The formation energy, band gap, lattice parameter a and density given here for 10 crystals of space group P3m1 that contain nitrogen came from LAK calculations run in VASP.

```
crystal    formation energy (eV/atom)  band gap (eV)  a (Å)  density (g/cm³)
HfTi4CrN6                      -1.615          0.000  3.062            6.959
ScAl2N3                        -1.545          3.564  3.210            3.274
YAl2N3                         -1.340          2.892  3.287            3.944
TiTaNbN3                       -1.206          0.000  3.084            9.392
TaNb2CN2                       -0.949          0.000  3.007            9.936
TaNbN2                         -0.880          0.000  3.181            9.351
MgGeN2                         -0.516          0.764  3.237            4.253
MgSnN2                         -0.411          0.237  3.441            4.994
TaWN                           -0.285          0.000  3.036           16.075
ScInBN3                        -0.007          1.785  3.068            5.837
```

The largest lattice parameter a in the table belonged to MgSnN2 (3.441 Å), the smallest to TaNb2CN2 (3.007 Å). A higher density tended to go with a smaller lattice parameter a in this table.

MgSnN2 and ScAl2N3 did not fit this. The density of MgSnN2 was higher (4.994 g/cm³ against 3.274 g/cm³), but its lattice parameter a, 3.441 Å, was larger than the 3.210 Å of ScAl2N3. The mean lattice parameter a was 3.077 Å for the 4 crystals that contain tantalum and 3.217 Å for the rest.